Using PBE as implemented in CP2K 2026.2, we computed the mean nearest-neighbour distance, density and formation energy of 9 crystals that contain silicon. The table below summarizes these values. The mean atomic mass is included for reference and is obtained from the formula alone, not from the calculations.

| crystal | mean atomic mass (u) | mean nearest-neighbour distance (Å) | density (g/cm³) | formation energy (eV/atom) |
|---|---|---|---|---|
| PdPt2Si (P2_1/m) | 131 | 2.49 | 13.20 | -0.369 |
| Ni2Pd2Pt2Si3 (Amm2) | 89 | 2.41 | 10.73 | -0.559 |
| IrRuSi2 (Pmn2_1) | 87 | 2.44 | 10.48 | -0.624 |
| Ca2AuPd3Si4 (C222) | 71 | 2.59 | 6.50 | -0.688 |
| ZrTiSi2Ge2 (P2) | 57 | 2.63 | 5.70 | -0.467 |
| Hf2SiGeO8 (Immm) | 49 | 1.89 | 7.52 | -2.704 |
| ZrTi3Si4 (Pm) | 43 | 2.52 | 4.59 | -0.801 |
| Ga2SiGeO7 (Cm) | 32 | 1.73 | 4.60 | -1.910 |
| SiGe3O8 (Cmmm) | 31 | 1.85 | 5.49 | -1.738 |

Of all the entries, PdPt2Si reaches the highest density, 13.20 g/cm³, whereas ZrTi3Si4 shows the lowest, 4.59 g/cm³. The mean atomic mass and the density largely move together, so a higher mean atomic mass mostly comes with a higher density. An exception is ZrTi3Si4: its mean atomic mass is higher than that of SiGe3O8 (43 u against 31 u), yet its density is lower (4.59 g/cm³ against 5.49 g/cm³). Although the atoms of ZrTi3Si4 are heavier, it is the less dense of the two, because they take up more room, with a volume per atom of 15.70 Å³ against 9.43 Å³ for SiGe3O8. The mean density is 10.14 g/cm³ among the 3 crystals that contain palladium and 6.40 g/cm³ among the rest.